**Computed maximum shift of a host atom, outward shift of the neighbours and defect formation energy of selected point defects in crystals that contain silicon**

Calculations with PET-OMat-S in UPET 0.3.1 supplied the maximum shift of a host atom, outward shift of the neighbours and defect formation energy shown below for 10 point defects in crystals that contain silicon.

```
crystal     crystal structure                                                defect  max. shift of a host atom (Å)  mean outward shift of neighbours (Å)  defect formation energy (eV)
Si2GeC                    R3m             C vacancy (site 1 of 2), cell of 31 atoms                            0.9                                  -0.2                          1.42
Si4GeSn2C5                 Pm      C-on-Sn antisite (4-fold site), cell of 24 atoms                            0.5                                  -0.1                          1.64
SiGeSnN4                   Pm            Ge vacancy (site 1 of 2), cell of 27 atoms                            0.4                                   0.2                          8.45
Si4GeSn3                P-43m                          Si vacancy, cell of 31 atoms                            0.3                                  -0.3                          1.56
CoNiSi4                  R-3m                   Si-on-Co antisite, cell of 36 atoms                            0.2                                   0.1                          3.33
Ti5SiN8                   I-4     Si-on-Ti antisite (site 1 of 2), cell of 28 atoms                            0.2                                  -0.1                          0.81
GdScSi2                  Amm2            Si vacancy (site 1 of 2), cell of 27 atoms                            0.1                                   0.0                          2.21
NbWSi3Ge                   Pm  Nb vacancy (next to 2 Ge and 8 Si), cell of 23 atoms                            0.1                                   0.0                          3.76
Si3Ge3N8                  P-6                   Si-on-Ge antisite, cell of 28 atoms                            0.1                                  -0.1                         -2.43
Co3NiSi8                 R-3m            Co vacancy (site 2 of 2), cell of 35 atoms                            0.1                                  -0.1                          2.29
```

In this table the highest defect formation energy belongs to the Ge vacancy in SiGeSnN4 (8.45 eV) and the lowest to the Si-on-Ge antisite in Si3Ge3N8 (-2.43 eV). There is a general tendency for the defect formation energy to be higher in crystals with a larger outward shift of the neighbours. The tendency does not hold for the Si-on-Ge antisite in Si3Ge3N8 and the Si vacancy in Si4GeSn3. With an outward shift of the neighbours of -0.1 Å, the Si-on-Ge antisite in Si3Ge3N8 exceeds the Si vacancy in Si4GeSn3 (-0.3 Å), while its defect formation energy of -2.43 eV is lower than the 1.56 eV of the Si vacancy in Si4GeSn3. The defects considered carry no charge, and their energies assume atoms are exchanged with the pure elements.